This entry lists 20 crystals that contain carbon together with their density of states near the Fermi level and mean nearest-neighbour distance, which I obtained from HSEsol calculations in the unnamed code. Unlike the other columns, the mean atomic mass needs no calculation, since the formula fixes it.

```
crystal    structure  DOS within 0.2 eV of the Fermi level (states/eV per atom)  mean atomic mass (u)  mean nearest-neighbour distance (Å)
TaW2CN2           Cm                                                       0.26                  98.1                               2.1640
Ta2C            R-3m                                                       0.47                 124.6                               2.1593
Zr2GaC      P6_3/mmc                                                       0.23                  66.0                               2.4485
HfTaWC3         Imm2                                                       0.27                  96.6                               2.2027
Ta2C       CdI2 type                                                       0.20                 124.6                               2.1716
Nb4MoC2N3      P-6m2                                                       0.28                  53.4                               2.1925
Hf2C       CdI2 type                                                       0.47                 123.0                               2.2567
Zr2C       CdI2 type                                                       0.40                  64.8                               2.2771
Zr2C            R-3m                                                       0.41                  64.8                               2.2734
Zr4CN2         I-4m2                                                       0.49                  57.8                               2.2399
GaMo2C      P6_3/mmc                                                       0.44                  68.4                               2.2486
Nb4CN2         I-4m2                                                       0.36                  58.8                               2.1435
Zn2Ni6C        Fm-3m                                                       0.09                  55.0                               1.9858
Hf2C            R-3m                                                       0.48                 123.0                               2.2494
Sn7C           P-43m                                                       0.17                 105.4                               2.4741
TiW2CN2           Cm                                                       0.05                  75.9                               2.1318
V2GaC       P6_3/mmc                                                       0.41                  45.9                               2.1512
TaNb4C2N3      P-6m2                                                       0.32                  61.9                               2.2024
Ti4CN2         I-4m2                                                       0.50                  33.1                               2.0463
Sc2GaC      P6_3/mmc                                                       0.35                  42.9                               2.4564
```

In this set the mean atomic mass does not follow the mean nearest-neighbour distance in any clear way. The mean nearest-neighbour distance ranges from 1.9858 Å for Zn2Ni6C to 2.4741 Å for Sn7C.